The table below gives the outward shift of the neighbours, maximum shift of a host atom and defect formation energy of 10 point defects in crystals that contain cobalt, calculated with PBEsol in VASP.

<table>
<tr><th>crystal</th><th>crystal structure</th><th>defect</th><th>mean outward shift of neighbours (Å)</th><th>max. shift of a host atom (Å)</th><th>defect formation energy (eV)</th></tr>
<tr><td>TiCoNiSi6</td><td>P3m1</td><td>Ni-on-Co antisite, cell of 36 atoms</td><td>0.025</td><td>0.030</td><td>0.340</td></tr>
<tr><td>CoAs2</td><td>P2_1/c</td><td>As-on-Co antisite, cell of 36 atoms</td><td>0.174</td><td>0.285</td><td>3.859</td></tr>
<tr><td>CaAl9CoAu</td><td>P-6m2</td><td>Al vacancy (2-fold site), cell of 23 atoms</td><td>-0.061</td><td>0.154</td><td>0.759</td></tr>
<tr><td>CoMo15</td><td>Pm-3m</td><td>Mo vacancy (site 2 of 4), cell of 31 atoms</td><td>-0.017</td><td>0.026</td><td>3.066</td></tr>
<tr><td>Ti4Co7Ge6</td><td>Im-3m</td><td>Ge-on-Co antisite (4-fold site), cell of 34 atoms</td><td>0.154</td><td>0.155</td><td>1.605</td></tr>
<tr><td>CoCu</td><td>R-3m</td><td>Co vacancy, cell of 31 atoms</td><td>-0.026</td><td>0.039</td><td>1.441</td></tr>
<tr><td>Cr2CoO4</td><td>spinel</td><td>Cr-on-Co antisite, cell of 28 atoms</td><td>-0.009</td><td>0.031</td><td>-1.068</td></tr>
<tr><td>CoSi2</td><td>R-3m</td><td>Co-on-Si antisite, −2.25% biaxial strain in the (111) plane, cell of 24 atoms</td><td>-0.013</td><td>0.029</td><td>2.809</td></tr>
<tr><td>Co4Si3Ge</td><td>R3</td><td>Ge-on-Si antisite, cell of 32 atoms</td><td>0.024</td><td>0.039</td><td>0.931</td></tr>
<tr><td>CoNi3Si8</td><td>Pmmm</td><td>Ni vacancy (site 2 of 2), cell of 23 atoms</td><td>-0.111</td><td>0.141</td><td>2.622</td></tr>
</table>

Of all entries, the Ni vacancy in CoNi3Si8 shows the smallest outward shift of the neighbours, -0.111 Å, while the As-on-Co antisite in CoAs2 shows the largest, 0.174 Å. No clear trend links the maximum shift of a host atom to the outward shift of the neighbours in the data shown. Compare the Al vacancy in CaAl9CoAu (maximum shift of a host atom 0.154 Å, outward shift of the neighbours -0.061 Å) with the Ge-on-Co antisite in Ti4Co7Ge6 (maximum shift of a host atom 0.155 Å, outward shift of the neighbours 0.154 Å): the first property is nearly equal, the second is not.